### Table of volume per atom and density for crystals of space group P-4m2

The following 11 crystals of space group P-4m2 were calculated with PET-OMAD-S in UPET 0.3.1, and the table gives their volume per atom and density. The mean atomic mass is not a calculated quantity. It follows directly from the chemical formula.

```
crystal	volume per atom (Å³)	density (g/cm³)	mean atomic mass (u)
TaW7	16.2	18.845	183.48
Zr3HfO8	11.0	7.278	48.35
Zr3NbO8	10.9	6.288	41.21
GeSn2C	21.6	6.182	80.52
Mg2Ag2SbAs	21.2	6.012	76.84
MgCd3O4	15.0	5.884	53.19
MgCu2Te2	23.2	5.825	81.32
HgSnS2	29.0	5.480	95.86
Cu2ICl	22.3	5.394	72.36
TiNbAl4Cu2	14.8	5.284	46.97
AlGaIn2P4	22.7	4.113	56.28
```

Crystals with a larger volume per atom tend to have a higher mean atomic mass as well, though not in every case. A counterexample is AlGaIn2P4 against TaW7: its volume per atom is larger (22.7 Å³ against 16.2 Å³), but its mean atomic mass of 56.28 u is lower than the 183.48 u of TaW7. The largest volume per atom in the table belongs to HgSnS2 (29.0 Å³), the smallest to Zr3NbO8 (10.9 Å³).